Table of effective electron mass, effective hole mass and minimum direct gap for crystals that contain antimony

For 17 crystals that contain antimony, the effective electron mass, effective hole mass and minimum direct gap were calculated with rev-vdW-DF2. The program used was Quantum ESPRESSO. The table below shows the results.

```
crystal     structure  electron mass (mₑ)  hole mass (mₑ)  minimum direct gap (eV)
Sn2SbS2I3      Cmc2_1                0.26           0.919                    0.679
NbSn2SbO6        Amm2                0.41           0.609                    1.340
TaPb2SbO6        Pmm2                0.50           1.255                    1.149
BiSbO4           Cmmm                0.37           0.707                    1.783
GeBiSbTe4        P2/m                0.12           0.063                    0.378
SiPbSbP           R3m                0.31           0.324                    1.105
SrPbSbI           R3m                0.34           0.522                    1.354
TaSn2SbO6        Amm2                0.41           0.656                    1.345
AlB3SbN3         Imm2                0.56           0.516                    1.796
B5SbN6             Cm                1.03           1.262                    3.188
BiSbTe2S           Cm                0.19           0.272                    0.552
GeBi2Sb2S7       P3m1                0.21           0.409                    0.449
AlSbO3           P4mm                0.33           0.449                    2.036
GeBiSbTe4      P2_1/m                0.12           0.068                    0.371
LaGe2SbTe5       P3m1                0.24           0.232                    0.664
Sb4Se3S3       Pmc2_1                0.39           0.663                    0.943
LiSbO2           P4mm                0.86           0.988                    1.806
```

The minimum direct gap and the effective electron mass tend to rise together: a larger minimum direct gap usually goes with a larger effective electron mass. The tendency does not hold for AlSbO3 and TaPb2SbO6. For AlSbO3, the minimum direct gap is 2.036 eV and the effective electron mass is 0.33 mₑ. For TaPb2SbO6, they are 1.149 eV and 0.50 mₑ. So AlSbO3 has the larger minimum direct gap but the smaller effective electron mass. The 4 crystals that contain germanium have a mean minimum direct gap of 0.466 eV. The mean for the other crystals is 1.467 eV.